# Films with (001) faces, density of states near the Fermi level and work function

Below are density of states near the Fermi level and work function for 8 films with (001) faces. The values were computed with PBEsol, using Quantum ESPRESSO 7.5. Geometry relaxation was done separately, with LDA.

```
crystal        crystal structure                     film  DOS within 0.2 eV of the Fermi level (states/eV per atom)  work function (eV)
Ag(001)                      fcc                   16.0 Å                                                        0.3                 4.4
Ba2IrO4(001)                   –  13 Å, Ba at the surface                                                        0.5                 2.1
BaIrPbO4(001)                  –  13 Å, Pb at the surface                                                        0.5                 3.9
BaSrIrO4(001)                  –  13 Å, Sr at the surface                                                        0.5                 2.8
MnSi(001)                  P2_13                    8.9 Å                                                        0.6                 4.4
VO2(001)                P4_2/mnm                    6.8 Å                                                        0.7                 4.4
Au2W7(001)                     –  14 Å, Au at the surface                                                        0.7                 5.1
Pt(001)                      fcc                   11.7 Å                                                        1.8                 5.8
```

Crystals with a larger work function mostly have a higher density of states near the Fermi level as well. Compare Ag(001) and Ba2IrO4(001): work function 4.4 eV against 2.1 eV, density of states near the Fermi level 0.3 states/eV per atom against 0.5 states/eV per atom. Here the larger work function comes with a density of states near the Fermi level that is lower. Pt(001) has the highest density of states near the Fermi level in the table (1.8 states/eV per atom), Ag(001) the lowest (0.3 states/eV per atom).